# Crystals of three elements and their minimum direct gaps

The table lists the minimum direct gaps of 18 crystals of three elements, calculated with PBEsol in Quantum ESPRESSO 7.5. The calculations used structures that had previously been relaxed with PBE. Unlike the other columns, the mean atomic mass was not calculated but taken from the formula.

```
crystal,structure,minimum direct gap (eV),mean atomic mass (u)
Si2N2O,Cmc2_1,4.838,20
VAlO4,Cmmm,0.199,24
Ca3Mg3N4,P2/m,0.410,25
ZrTi3O8,C222,2.219,30
Ca4ZnO5,I4/mmm,2.584,31
GaAlN2,Cm,2.708,31
GaAlP2,P-4m2,1.586,40
LaAlO3,I4/mcm,3.570,43
HfSiO4,P-4m2,2.360,45
WMoO6,P2_1/m,0.154,47
Rb2TiCl6,Fm-3m,2.160,48
ZnPdO2,Pmna,1.114,51
HfGeO4,P-4m2,0.984,53
AlIn3N4,Pm-3m,1.208,53
WSnO5,I4mm,2.014,55
Ga5As2P3,R3m,0.729,59
Ba2HfO4,I4/mmm,3.557,74
SrSnSe2,R-3m,0.992,91
```

The minimum direct gap is largest for Si2N2O and smallest for WMoO6. The data give no clear sign that the minimum direct gap depends on the mean atomic mass.